**Minimum direct gaps of crystals of space group Imm2 that contain phosphorus**

We calculated the minimum direct gaps of 9 crystals of space group Imm2 that contain phosphorus. The method was G0W0@PBE, and the runs were done in VASP 6.6.1. Before these calculations, the crystal structures had been relaxed. The method for that was r2SCAN. The mean atomic mass needs no calculation of this kind. You can read it off the formula.

```
crystal    minimum direct gap (eV)  mean atomic mass (u)
Ga3Sb2P                       0.80                 80.61
In3AsP2                       0.73                 80.22
AlIn2As2P                     1.20                 72.91
Ga3SbAsP                      1.01                 72.80
Ga2InAs2P                     1.20                 72.51
GaIn2P3                       1.46                 65.38
Ga3As2P                       1.74                 65.00
Al3SbAsP                      1.93                 51.43
B3As2P                        2.50                 35.54
```

In the table, B3As2P has the largest minimum direct gap. That value is 2.50 eV. At the other end sits In3AsP2, with 0.73 eV. The minimum direct gap and the mean atomic mass tend to go opposite ways. A larger minimum direct gap usually comes with a lower mean atomic mass. There can be exceptions. Compare Ga3Sb2P with In3AsP2. The minimum direct gap is 0.80 eV for Ga3Sb2P and 0.73 eV for In3AsP2. The mean atomic mass is 80.61 u for Ga3Sb2P and 80.22 u for In3AsP2. So here the trend breaks, since the mean atomic mass of Ga3Sb2P is higher.